Band gap and effective electron mass of crystals of three elements

The table lists the band gap and effective electron mass of 6 crystals of three elements, calculated with PBE+D4 in CP2K 2026.2. The structures used here come from an earlier relaxation with PBEsol.

| crystal | structure | band gap (eV) | electron mass (mₑ) |
|---|---|---|---|
| Sr2CaF6 | Immm | 7.085 | 0.53 |
| KAlF4 | Cmmm | 6.700 | 0.58 |
| CsRbH2 | R-3m | 2.410 | 0.47 |
| NaAgCl2 | Amm2 | 1.658 | 0.31 |
| AlGa4As5 | I-4 | 0.679 | 0.04 |
| NaLiSe2 | P6_3/mmc | 0.329 | 0.29 |

Of the crystals listed, Sr2CaF6 has the largest band gap, 7.085 eV, and NaLiSe2 has the smallest, 0.329 eV. In most of the table, where the band gap is larger, the effective electron mass is larger as well. The tendency does not hold for Sr2CaF6 and KAlF4. The band gap of Sr2CaF6, 7.085 eV, is larger than that of KAlF4, 6.700 eV, but its effective electron mass, 0.53 mₑ, is smaller than the 0.58 mₑ of KAlF4.